# The elastic constant C11, minimum optical phonon frequency and elastic constant C33 of crystals of three elements

The table below lists the elastic constant C11, minimum optical phonon frequency and elastic constant C33 of 13 crystals of three elements, all calculated with PBE in VASP.

| crystal | C11 (GPa) | min. optical phonon at Γ (cm⁻¹) | C33 (GPa) |
|---|---|---|---|
| InCuTe2 (P3m1) | 63.58 | 26.20 | 82.13 |
| Rb2IBr (P4/mmm) | 29.27 | 33.53 | 28.85 |
| Hf2As2S (P-3m1) | 108.35 | 33.60 | 9.47 |
| CsRbF2 (P4/mmm) | 36.98 | 49.08 | 43.88 |
| Mg3Se2S (P3m1) | 77.01 | 49.57 | 83.30 |
| In2AsN (P-4m2) | 103.00 | 67.93 | 93.19 |
| Ta2W2Mo (I4mm) | 424.74 | 94.13 | 416.84 |
| HfSi5N8 (R-3m) | 536.85 | 106.71 | 484.35 |
| TaMoN2 (P6_3/mmc) | 604.43 | 108.13 | 773.92 |
| Ti2MoN3 (P-3m1) | 477.04 | 139.58 | 441.28 |
| MnFeNi2 (P4/mmm) | 256.14 | 145.82 | 235.20 |
| AlGaO3 (R32) | 394.86 | 178.79 | 378.54 |
| B3PN2 (I-4m2) | 591.78 | 354.34 | 557.84 |

There is a clear tendency here for a higher elastic constant C33 to come with a higher minimum optical phonon frequency. HfSi5N8 and MnFeNi2 go against this trend. HfSi5N8 has the higher elastic constant C33 (484.35 GPa against 235.20 GPa), yet its minimum optical phonon frequency is lower, at 106.71 cm⁻¹ against 145.82 cm⁻¹. B3PN2 has the highest minimum optical phonon frequency in the table, at 354.34 cm⁻¹, and InCuTe2 the lowest, at 26.20 cm⁻¹.